For 8 films with (10-11) faces, mean nearest-neighbour distance and band gap were calculated with the unnamed code at the r2SCAN level, and the results are collected below.

```
crystal,crystal structure,film,mean nearest-neighbour distance (Å),band gap (eV)
Ti(10-11),hcp,11.0 Å,2.82,0.0
ThCd2(10-11),P6/mmm,8.0 Å,3.05,0.0
Si6SeO11(10-11),–,"14 Å, Se at the surface",1.66,1.7
Si6SO11(10-11),–,"14 Å, S at the surface",1.63,1.6
HfCu2P2(10-11),P-3m1,8.6 Å,2.33,0.0
Ru(10-11),hcp,4.1 Å,2.49,0.0
SiO2(10-11),–,"14 Å, O at the surface",1.59,2.8
B(10-11),R-3m,4.0 Å,1.68,0.2
```

Although Si6SeO11(10-11) and B(10-11) have nearly the same mean nearest-neighbour distance (1.66 Å and 1.68 Å), their band gaps differ clearly, at 1.7 eV and 0.2 eV. Where the mean nearest-neighbour distance is larger, the band gap is usually smaller. For Si6SeO11(10-11) and Si6SO11(10-11), things go the other way: Si6SeO11(10-11) leads in mean nearest-neighbour distance with 1.66 Å against 1.63 Å, but its band gap is larger, at 1.7 eV compared with 1.6 eV.